**Calculated values of mean nearest-neighbour distances for crystals of three elements**

The following table reports calculated mean nearest-neighbour distances for 20 crystals of three elements, obtained with SevenNet-0 in SevenNet. Unlike the other columns, the mean atomic mass does not result from the calculations and is obtained from the formula alone.

```
crystal           structure  mean atomic mass (u)  mean nearest-neighbour distance (Å)
YScIn                  P3m1                  82.9                                3.096
NaCuHg                P-6m2                  95.7                                2.872
AgAu2Pt3                 C2                 181.2                                2.826
Ca3PH3                Pm-3m                  22.0                                2.711
AlCuIr                 P3m1                  94.2                                2.534
Mn3Fe2Ni5            P4/mmm                  57.0                                2.484
ZrSi3Ge4               P3m1                  58.2                                2.438
NiPt3Si4             Cmc2_1                  94.5                                2.390
Zn3CdS4                  Pm                  54.6                                2.380
ScInN2                 R-3m                  46.9                                2.297
YNi4B                P6/mmm                  55.7                                2.253
NaNbO3     cubic perovskite                  32.8                                2.170
NbPb2O4              I4/mmm                  81.6                                2.159
HfSn3O8               P-4m2                  55.2                                2.055
Ag2BC                 P-6m2                  59.6                                2.023
GeSn3O8               P-4m2                  46.4                                2.009
FeRuO3                  R3m                  41.0                                1.922
SiGeO4                 C2/m                  27.5                                1.816
TiGeO4                P-6m2                  30.7                                1.761
AlH2F                P4/mmm                  12.0                                1.760
```

A higher mean atomic mass is, for most of the crystals, accompanied by a larger mean nearest-neighbour distance. This trend is not without exceptions. Ag2BC has a higher mean atomic mass than Ca3PH3 (59.6 u against 22.0 u), yet its mean nearest-neighbour distance is smaller (2.023 Å against 2.711 Å). Although the mean atomic mass is almost identical for YScIn (82.9 u) and NbPb2O4 (81.6 u), the mean nearest-neighbour distance differs markedly, at 3.096 Å and 2.159 Å, respectively.